## Calculated formation energy, density and mean nearest-neighbour distance of crystals of space group Cmmm

Calculations with r2SCAN in the unnamed plane-wave code supply the formation energy, density and mean nearest-neighbour distance of the 14 crystals of space group Cmmm shown below.

```
crystal  formation energy (eV/atom)  density (g/cm³)  mean nearest-neighbour distance (Å)
NbWSi4                        −0.37            7.703                                 2.65
NbAsO4                        −1.95            5.359                                 2.00
Ti3NbN4                       −1.74            6.190                                 2.12
NbWO4                         −2.35            8.273                                 1.99
VNi3Si8                       −0.22            4.625                                 2.34
Zr3TiN4                       −1.90            6.836                                 2.23
CaSnS2                        −1.44            3.873                                 2.87
HfTiSi2                       −0.46            7.356                                 2.64
KBiF4                         −2.66            4.419                                 2.31
TiIrO4                        −2.07            7.941                                 1.97
HfTiO4                        −3.51            7.007                                 1.99
NbMo3                         −0.06            9.784                                 2.72
Zr4C3O                        −1.58            6.744                                 2.32
TaSO                          −1.88            8.267                                 2.18
```

At the upper end of the range in formation energy stands NbMo3, with −0.06 eV/atom. At the lower end stands HfTiO4, with −3.51 eV/atom. Crystals with a higher formation energy tend, on the whole, to have a larger mean nearest-neighbour distance as well. An exception is found in NbAsO4 and KBiF4. The formation energy of NbAsO4 is higher (−1.95 eV/atom against −2.66 eV/atom), but its mean nearest-neighbour distance, at 2.00 Å, is smaller than that of KBiF4, at 2.31 Å. The mean formation energy is −0.35 eV/atom for the 3 crystals that contain silicon, as against −1.92 eV/atom for the rest of the table.